Here we collect 7 molybdenum vacancies in crystals that contain selenium and their density of states near the Fermi level, defect formation energy, maximum shift of a host atom and outward shift of the neighbours. Every value was calculated with r2SCAN+D3(BJ), using VASP.

```
crystal,crystal structure,defect,DOS within 0.4 eV of the Fermi level (states/eV per atom),defect formation energy (eV),max. shift of a host atom (Å),mean outward shift of neighbours (Å)
Ta2Mo2Se7S,P3m1,"Mo vacancy (site 2 of 2), cell of 35 atoms",0.58,5.72,0.094,0.057
NbWMo2Se8,Pmm2,"Mo vacancy (site 2 of 2), cell of 23 atoms",0.59,5.65,0.055,-0.003
NbMo3Se8,Pmm2,"Mo vacancy (site 3 of 3), cell of 23 atoms",0.59,5.57,0.054,0.001
TaMoSe2S2,P-6m2,"Mo vacancy, cell of 23 atoms",0.64,5.56,0.051,-0.004
NbMoSe4,P-6m2,"Mo vacancy, cell of 23 atoms",0.70,5.51,0.063,0.026
NbMoSe2S2,P-6m2,"Mo vacancy, cell of 23 atoms",0.67,5.50,0.050,0.004
NbMoTeSe3,P3m1,"Mo vacancy, cell of 23 atoms",0.76,5.32,0.094,0.040
```

The Mo vacancy in NbMoTeSe3 comes out with the highest density of states near the Fermi level, at 0.76 states/eV per atom, while the Mo vacancy in Ta2Mo2Se7S has the lowest density of states near the Fermi level, at 0.58 states/eV per atom. There is a rough trend that the defect formation energy is lower where the density of states near the Fermi level is higher. The Mo vacancy in NbMoSe4 and the Mo vacancy in NbMoSe2S2 go the other way. Although the density of states near the Fermi level of the Mo vacancy in NbMoSe4 (0.70 states/eV per atom) is higher than that of the Mo vacancy in NbMoSe2S2 (0.67 states/eV per atom), the defect formation energy of the Mo vacancy in NbMoSe4 (5.51 eV) is higher than that of the Mo vacancy in NbMoSe2S2 (5.50 eV). The defect energies refer to neutral defects, with atoms taken from or given to the pure elements.